This table holds minimum direct gap, surface energy, mean nearest-neighbour distance and ionisation energy for 11 films that contain sodium, all calculated in GPAW at the r2SCAN level.

| crystal | crystal structure | film | minimum direct gap (eV) | surface energy (J/m²) | mean nearest-neighbour distance (Å) | ionisation energy (eV) |
|---|---|---|---|---|---|---|
| NaCl(001) | rock salt | 8.4 Å | 5.9 | 0.2 | 2.78 | 7.04 |
| Na3Sb(0001) | P6_3/mmc | 9.5 Å | 1.0 | 0.3 | 3.08 | 2.90 |
| NaI(001) | rock salt | 12.8 Å | 4.5 | 0.1 | 3.19 | 6.27 |
| Na4SeS(101) | P4/mmm | 7.7 Å | 2.8 | 0.3 | 2.83 | 4.16 |
| Na2TeO3(100) | Pma2 | 21.2 Å | 3.7 | 0.4 | 2.02 | 4.17 |
| NaBr(110) | rock salt | 6.3 Å | 4.2 | 0.3 | 2.92 | 6.05 |
| Na2S(111) | antifluorite | 3.8 Å | 2.8 | 0.3 | 2.80 | 4.13 |
| NaBeAs(11-20) | P6_3/mmc | 9.6 Å | 2.0 | 0.9 | 2.39 | 4.77 |
| Na3Bi(0001) | P6_3/mmc | 9.6 Å | 0.5 | 0.3 | 3.14 | 2.88 |
| NaAlGe(100) | P4/nmm | 12.4 Å | 0.2 | 0.6 | 2.74 | 3.34 |
| NaAlSi(100) | P4/nmm | 8.2 Å | 0.3 | 0.7 | 2.70 | 3.40 |

NaBeAs(11-20) has the highest surface energy, 0.9 J/m². NaI(001) has the lowest, 0.1 J/m². The table shows surface energy falling as mean nearest-neighbour distance rises. Crystals with a larger mean nearest-neighbour distance mostly have a lower surface energy. An exception: Na3Sb(0001) has a larger mean nearest-neighbour distance than NaCl(001) (3.08 Å, 2.78 Å), while its surface energy of 0.3 J/m² is higher than the 0.2 J/m² of NaCl(001). NaCl(001) and NaAlGe(100) have nearly the same mean nearest-neighbour distance (2.78 Å, 2.74 Å) but clearly different surface energy (0.2 J/m², 0.6 J/m²).